For 13 films that contain selenium, the ionisation energy, mean nearest-neighbour distance and minimum direct gap were calculated with r2SCAN using VASP 6.6.1. The results are given in the table below.

```
crystal,crystal structure,film,ionisation energy (eV),mean nearest-neighbour distance (Å),minimum direct gap (eV)
Ga2SeS(100),Pmn2_1,9.3 Å,5.42,2.313,1.8
Mg3Se2S(11-20),P3m1,4.1 Å,6.36,2.418,3.4
ZnCdSeS(010),Pmc2_1,21.1 Å,5.89,2.422,1.7
Mg3HgSe2S2(11-20),P3m1,8.3 Å,6.28,2.453,2.4
HgSe(10-10),P3_121,6.2 Å,5.73,2.515,1.3
ZnIn2Se4(101),I-42m,5.1 Å,6.50,2.525,1.9
Hg5TeSe4(100),I-4m2,6.6 Å,5.32,2.653,0.8
Cd3Te2Se(010),Imm2,20.2 Å,5.60,2.712,1.3
MgPbSe2(11-20),R-3m,6.1 Å,4.52,2.718,0.5
SnSe(001),rock salt,15.0 Å,4.01,2.845,0.3
SnPb2Te2Se(100),Imm2,8.9 Å,4.50,2.907,0.7
KHgSe(001),C2/m,14.5 Å,3.44,2.941,1.2
BaSe(110),rock salt,9.3 Å,4.09,3.168,2.5
```

A tendency was seen for the mean nearest-neighbour distance to be smaller in crystals with a higher ionisation energy. For ZnIn2Se4(101) and Ga2SeS(100), the relation was reversed: ZnIn2Se4(101) had the higher ionisation energy (6.50 eV, compared with 5.42 eV), yet its mean nearest-neighbour distance (2.525 Å) was larger than that of Ga2SeS(100) (2.313 Å). Of the crystals in the table, BaSe(110) had the largest mean nearest-neighbour distance (3.168 Å) and Ga2SeS(100) the smallest mean nearest-neighbour distance (2.313 Å).